Computed defect formation energy and density of states near the Fermi level of point defects in crystals that contain silicon

This memo covers 11 point defects in crystals that contain silicon. For each one the table gives defect formation energy and density of states near the Fermi level, as calculated with PBE in Quantum ESPRESSO.

```
crystal     crystal structure                                                     defect  defect formation energy (eV)  DOS within 0.4 eV of the Fermi level (states/eV per atom)
PtIrSi2                P2_1/m                        Si-on-Ir antisite, cell of 32 atoms                          3.01                                                       0.19
WSiGe2O8                 Immm                        Si-on-Ge antisite, cell of 24 atoms                         -2.39                                                       0.23
Si7C                    P-43m                                C vacancy, cell of 31 atoms                          3.23                                                       0.26
PdRuSi4                  R-3m                          Pd interstitial, cell of 25 atoms                         -0.30                                                       0.30
YNbSi4                   Amm2                        Si-on-Nb antisite, cell of 30 atoms                          3.39                                                       0.31
WMoSi4                   Cmmm  Si vacancy (next to 3 Mo, 5 Si and 2 W), cell of 35 atoms                          2.72                                                       0.31
ZrTi3Si3Ge                 Pm                        Ti-on-Zr antisite, cell of 32 atoms                          0.30                                                       0.43
MoSiC2                 P6_3mc                          Cu interstitial, cell of 33 atoms                          1.32                                                       0.43
ZrTi3Si4                   Pm                               Zr vacancy, cell of 31 atoms                          3.62                                                       0.50
Ti2SiGe                  Pmmm          Ge-on-Ti antisite (site 2 of 2), cell of 32 atoms                          1.53                                                       0.64
TiCoSi                  P-62m                               Co vacancy, cell of 26 atoms                          2.40                                                       0.74
```

There is no obvious pattern connecting defect formation energy with density of states near the Fermi level in the table. Of all the crystals listed, the Zr vacancy in ZrTi3Si4 has the highest defect formation energy (3.62 eV) and the Si-on-Ge antisite in WSiGe2O8 the lowest (-2.39 eV). For the record, the defects carry no charge, and the energies assume atoms are exchanged with the pure elements.